## Computed maximum atomic spin moment and density of states near the Fermi level of films with (001) faces

This table covers 7 films with (001) faces. The columns give maximum atomic spin moment and density of states near the Fermi level, calculated with PW91 using FLEUR. All structures come from an earlier relaxation with PBEsol.

| crystal | crystal structure | film | max. spin moment of an atom (μB) | DOS within 0.2 eV of the Fermi level (states/eV per atom) |
|---|---|---|---|---|
| MnAlGe(001) | P4/nmm | 17.5 Å | 2.035 | 0.5 |
| Ni(001) | fcc | 5.2 Å | 0.764 | 1.6 |
| CoNi2CuPt(001) | – | 12 Å, Pt at the surface | 1.694 | 1.3 |
| Co2PtSi(001) | – | 9 Å, Si at the surface | 1.192 | 1.1 |
| Al4FeCo(001) | – | 13 Å, Fe at the surface | 2.321 | 0.7 |
| MnZn2Se3(001) | – | 8 Å, Zn at the surface | 4.008 | 0.4 |
| Co2Ni2Cu(001) | – | 12 Å, Co at the surface | 1.872 | 1.1 |

The maximum atomic spin moment ranges from 0.764 μB for Ni(001) to 4.008 μB for MnZn2Se3(001). The density of states near the Fermi level and the maximum atomic spin moment tend to move in opposite directions. The tendency does not hold for CoNi2CuPt(001) and Co2PtSi(001). CoNi2CuPt(001) has a higher density of states near the Fermi level (1.3 states/eV per atom vs. 1.1 states/eV per atom). Its maximum atomic spin moment is nonetheless larger (1.694 μB vs. 1.192 μB).